The lattice parameter a, maximum zone-centre phonon frequency without LO shift and formation energy of 10 crystals with the antifluorite structure were calculated with LDA in CP2K and are listed below.

```json
[
  {"crystal": "Sn2C", "a (Å)": 6.2062, "max. phonon at Γ, no LO shift (cm⁻¹)": 114.2, "formation energy (eV/atom)": 1.629},
  {"crystal": "Cu2C", "a (Å)": 4.8836, "max. phonon at Γ, no LO shift (cm⁻¹)": 368.8, "formation energy (eV/atom)": 0.936},
  {"crystal": "Al2Mo", "a (Å)": 5.9551, "max. phonon at Γ, no LO shift (cm⁻¹)": 289.8, "formation energy (eV/atom)": 0.480},
  {"crystal": "Ca2C", "a (Å)": 6.1484, "max. phonon at Γ, no LO shift (cm⁻¹)": 241.2, "formation energy (eV/atom)": 0.410},
  {"crystal": "Cd2Ge", "a (Å)": 6.4256, "max. phonon at Γ, no LO shift (cm⁻¹)": 130.8, "formation energy (eV/atom)": 0.142},
  {"crystal": "Zn2Ge", "a (Å)": 5.8699, "max. phonon at Γ, no LO shift (cm⁻¹)": 170.6, "formation energy (eV/atom)": 0.125},
  {"crystal": "Hg2Sn", "a (Å)": 6.8133, "max. phonon at Γ, no LO shift (cm⁻¹)": 91.4, "formation energy (eV/atom)": 0.095},
  {"crystal": "Al2Cu", "a (Å)": 5.6753, "max. phonon at Γ, no LO shift (cm⁻¹)": 287.8, "formation energy (eV/atom)": -0.225},
  {"crystal": "Al2Co", "a (Å)": 5.5436, "max. phonon at Γ, no LO shift (cm⁻¹)": 333.9, "formation energy (eV/atom)": -0.301},
  {"crystal": "Al2Ni", "a (Å)": 5.5559, "max. phonon at Γ, no LO shift (cm⁻¹)": 312.2, "formation energy (eV/atom)": -0.454}
]
```

The highest maximum zone-centre phonon frequency without LO shift belongs to Cu2C, at 368.8 cm⁻¹. The lowest belongs to Hg2Sn, at 91.4 cm⁻¹. In most cases, the crystal with the larger lattice parameter a has the lower maximum zone-centre phonon frequency without LO shift. Counterexample: Al2Mo and Zn2Ge. Lattice parameter a: 5.9551 Å and 5.8699 Å. Maximum zone-centre phonon frequency without LO shift: 289.8 cm⁻¹ and 170.6 cm⁻¹. So Al2Mo has the larger lattice parameter a and yet the higher maximum zone-centre phonon frequency without LO shift. The 4 crystals that contain aluminium have a mean maximum zone-centre phonon frequency without LO shift of 305.9 cm⁻¹, the others one of 186.2 cm⁻¹. The lattice parameter a of Sn2C, 6.2062 Å, is close to that of Ca2C, 6.1484 Å. Their maximum zone-centre phonon frequencies without LO shift, 114.2 cm⁻¹ and 241.2 cm⁻¹, are not.